### Volume per atom, minimum optical phonon frequency and bulk modulus in a set of crystals that contain nitrogen

For 11 crystals that contain nitrogen the calculated volume per atom, minimum optical phonon frequency and bulk modulus are given below. The calculations used PET-MAD-S 1.6 and were run in UPET.

| crystal | structure | volume per atom (Å³) | min. optical phonon at Γ (cm⁻¹) | bulk modulus (GPa) |
|---|---|---|---|---|
| Pb2IN | R-3m | 26.2 | 47.8 | 52.30 |
| AlIn2Sb2N | C2/m | 24.7 | 15.3 | 41.34 |
| La5PN4 | C2/m | 19.6 | 21.8 | 95.49 |
| Ga3P2N | P3m1 | 17.2 | 77.1 | 100.76 |
| ScCu2IN2 | P-6m2 | 14.4 | 42.3 | 112.50 |
| In4N3F3 | C2 | 14.0 | 101.7 | 129.59 |
| YSc4N5 | Immm | 12.0 | 154.1 | 181.16 |
| ZrHf2TiN4 | Pmm2 | 11.3 | 107.2 | 220.09 |
| ScAl5Ga2N8 | P-42m | 11.1 | 172.1 | 189.69 |
| W2MoN3 | Cm | 10.1 | 117.6 | 321.11 |
| ScAl2InN4 | P2/m | 10.0 | 175.6 | 226.53 |

Broadly, a higher minimum optical phonon frequency comes with a smaller volume per atom in this table, although the pattern is not strict. The tendency does not hold for Pb2IN and La5PN4. Although Pb2IN has the higher minimum optical phonon frequency, 47.8 cm⁻¹ compared with 21.8 cm⁻¹, its volume per atom of 26.2 Å³ is larger than the 19.6 Å³ of La5PN4. The mean minimum optical phonon frequency is 136.0 cm⁻¹ for the 4 crystals that contain scandium and 69.8 cm⁻¹ for the rest.